## Computed formation energy, bulk modulus, volume per atom and density of states near the Fermi level for crystals of two elements

Below are the calculated formation energy, bulk modulus, volume per atom and density of states near the Fermi level of 6 crystals of two elements. All values come from PBEsol calculations in Quantum ESPRESSO 7.5.

| crystal | structure | formation energy (eV/atom) | bulk modulus (GPa) | volume per atom (Å³) | DOS within 0.2 eV of the Fermi level (states/eV per atom) |
|---|---|---|---|---|---|
| MnFe3 | Pmm2 | -0.039 | 323.64 | 9.91 | 1.103 |
| Ni3Ge | Cu3Au type | -0.336 | 220.66 | 10.93 | 0.587 |
| ScB2 | P6/mmm | -0.899 | 200.29 | 9.83 | 0.307 |
| TaCu3 | Cu3Au type | 0.351 | 183.95 | 13.25 | 1.491 |
| HfPd2 | I4/mmm | -0.825 | 182.01 | 16.45 | 0.622 |
| Ca2N | R-3m | -0.864 | 36.54 | 23.20 | 0.296 |

In general, the formation energy is higher where the density of states near the Fermi level is higher. ScB2 does not follow this tendency: its density of states near the Fermi level is higher than that of Ca2N (0.307 states/eV per atom compared with 0.296 states/eV per atom), yet its formation energy is lower (-0.899 eV/atom compared with -0.864 eV/atom). TaCu3 shows the highest density of states near the Fermi level in the table, 1.491 states/eV per atom, while Ca2N shows the lowest, 0.296 states/eV per atom.